Calculated maximum gap near the Fermi level and maximum atomic spin moment for point defects in crystals that contain oxygen

We calculated the maximum gap near the Fermi level and maximum atomic spin moment of 11 point defects in crystals that contain oxygen with PBEsol, using Quantum ESPRESSO 7.5, and the results are collected in the table.

```
crystal	crystal structure	defect	max. gap near the Fermi level (eV)	max. spin moment of an atom (μB)
TiFe2PbO6	R3	Pb interstitial, cell of 41 atoms	0.29	3.345
CuCrO2	C2/m	In-doped, cell of 32 atoms	1.26	2.297
Cr2O3	R-3c	Cr interstitial, cell of 41 atoms	0.49	2.109
ZrO2	P4_2/nmc	Zr vacancy, cell of 23 atoms	3.24	0.616
AlGaO3	Cm	16.7% N	2.23	0.574
Ta2O5	C2/m	N-doped, cell of 28 atoms	1.73	0.552
ScInO3	R3m	Sc vacancy, cell of 34 atoms	1.81	0.436
Si3SnO8	Pmmm	Ag-doped, cell of 36 atoms	1.34	0.344
Mg3ZnO4	C2/m	Zn vacancy, cell of 31 atoms	3.60	0.149
Al2O3	C2/m	Cd-doped, cell of 40 atoms	4.02	0.143
MgSiO3	Cmcm	Ga-doped, cell of 30 atoms	4.51	0.087
```

The maximum atomic spin moment and the maximum gap near the Fermi level tend to run against each other. Where the maximum atomic spin moment is larger, the maximum gap near the Fermi level is mostly smaller. The Zr vacancy in ZrO2 does not fit this tendency: its maximum atomic spin moment is larger than that of Ag-doped Si3SnO8 (0.616 μB against 0.344 μB), yet its maximum gap near the Fermi level is larger (3.24 eV against 1.34 eV). No crystal in the table exceeds Ga-doped MgSiO3 in maximum gap near the Fermi level, which reaches 4.51 eV there, and none falls below the Pb interstitial in TiFe2PbO6, at 0.29 eV.